# Calculated lattice parameter a and density of crystals of space group R-3m that contain oxygen

Using PW91 in GPAW 26.7.0, lattice parameter a and density were calculated for 6 crystals of space group R-3m that contain oxygen, and the table gives the results. The column of mean atomic mass follows from the formula alone.

```
crystal  a (Å)  mean atomic mass (u)  density (g/cm³)
KScO2     3.23                    29            3.470
NaScO2    3.17                    25            3.482
MgZnO2    3.04                    30            5.142
MgPtO2    2.97                    63            8.958
LiGaO2    2.96                    27            4.854
CoPtO2    2.86                    72           11.254
```

Of the crystals in the table, KScO2 has the largest lattice parameter a, 3.23 Å, and CoPtO2 the smallest lattice parameter a, 2.86 Å. A tendency is clear: where the lattice parameter a is larger, the density is mostly lower. Compare MgZnO2 with LiGaO2: MgZnO2 has the larger lattice parameter a, 3.04 Å against 2.96 Å, and still its density (5.142 g/cm³) is higher than that of LiGaO2 (4.854 g/cm³). With a lattice parameter a of 2.97 Å and 2.96 Å, MgPtO2 and LiGaO2 are close, but their density differs clearly, 8.958 g/cm³ against 4.854 g/cm³.

Keep in mind that volumes from PW91 are usually slightly too large, so the densities are slightly too low.